I ran HSE06 calculations in VASP for 9 crystals that contain indium, and the table gives their minimum direct gaps. The geometries come from a prior relaxation carried out with r2SCAN. The mean atomic mass is fixed by the formula of each crystal, so it is not an output of the calculations.

```
crystal    structure  minimum direct gap (eV)  mean atomic mass (u)
ScInO3          C2/m                      4.6                    42
In4TeSe2S       Fmm2                      0.4                    97
InS             Pnnm                      2.5                    73
In2Se2S         Imm2                      1.8                    84
ScIn5N6         P3m1                      1.2                    59
In3Ru       P4_2/mnm                      1.1                   111
In5As4P        I-4m2                      0.5                    90
GaInAsP       Pmc2_1                      1.4                    73
AlIn5Sb6        P3m1                      0.6                   111
```

The minimum direct gap is largest for ScInO3 (4.6 eV) and smallest for In4TeSe2S (0.4 eV). Where the mean atomic mass is higher, the minimum direct gap is mostly smaller. An exception to this is In2Se2S. Its mean atomic mass (84 u) is higher than that of ScIn5N6 (59 u), yet its minimum direct gap (1.8 eV) is larger than the 1.2 eV of ScIn5N6. Comparing In3Ru with In5As4P gives another exception, since for In3Ru a higher mean atomic mass (111 u against 90 u) comes together with a minimum direct gap that is larger (1.1 eV against 0.5 eV).